For 11 crystals of space group I-4 that contain oxygen, the density and lattice parameter a were calculated with PBEsol using ABINIT, and the values are given below.

\begin{tabular}{lrr}
\hline
crystal & density (g/cm³) & a (Å) \\
\hline
ScPO4 & 1.8 & 5.678 \\
ZrHfSiGeO8 & 6.9 & 4.786 \\
BaSrNbBiO6 & 6.9 & 5.905 \\
AlPO4 & 2.1 & 5.048 \\
BaCaWMoO8 & 5.5 & 5.436 \\
CaMo2PbO8 & 5.7 & 5.324 \\
BPO4 & 2.8 & 4.378 \\
GaPO4 & 3.0 & 4.934 \\
HfGe2SnO8 & 7.7 & 4.832 \\
BaCaMo2O8 & 4.7 & 5.415 \\
BaCaW2O8 & 6.3 & 5.442 \\
\hline
\end{tabular}

No clear relation between the lattice parameter a and the density is seen in this table.

These calculations do not establish that all of the crystals can be made. Some of them exist only on paper.